Below are 9 crystals that contain lead. For each one, MACE calculations at the MACE-MPA-0 level give the formation energy, mean nearest-neighbour distance, maximum zone-centre phonon frequency without LO shift and minimum optical phonon frequency shown.

```
crystal,structure,formation energy (eV/atom),mean nearest-neighbour distance (Å),"max. phonon at Γ, no LO shift (cm⁻¹)",min. optical phonon at Γ (cm⁻¹)
HfTiSnPbO6,F-43m,-2.5186,2.164,791.14,-168.0
Sr2NbPbO6,I4/m,-2.4946,2.169,695.68,-121.8
SrSn2PbO6,I-42m,-1.9596,2.192,670.82,-96.9
LiPb2IO6,Fm-3m,-1.1405,2.123,660.83,-122.5
Ca2SnPbO6,C2/m,-2.1207,2.151,651.37,-59.9
Ba2SrPb3O9,Cmmm,-1.8099,2.324,629.69,-127.7
Zn3PbS4,R3m,-0.6568,2.415,315.82,13.7
La2AgSi2Pb,Imm2,-0.4506,2.783,300.13,-58.9
Sc2CoPb,P4/mmm,-0.3392,2.827,223.37,63.4
```

As the minimum optical phonon frequency rises, the maximum zone-centre phonon frequency without LO shift tends to fall. SrSn2PbO6 and Ba2SrPb3O9 go against the tendency. The minimum optical phonon frequency of SrSn2PbO6 is higher (−96.9 cm⁻¹, compared with −127.7 cm⁻¹), and still its maximum zone-centre phonon frequency without LO shift is higher: 670.82 cm⁻¹ compared with 629.69 cm⁻¹. The mean minimum optical phonon frequency is −116.1 cm⁻¹ for the 6 crystals that contain oxygen and 6.1 cm⁻¹ for the rest.

Look for negative values in the frequency column. The table lists imaginary frequencies as negative numbers, and any such entry means that the structure is unstable in this form.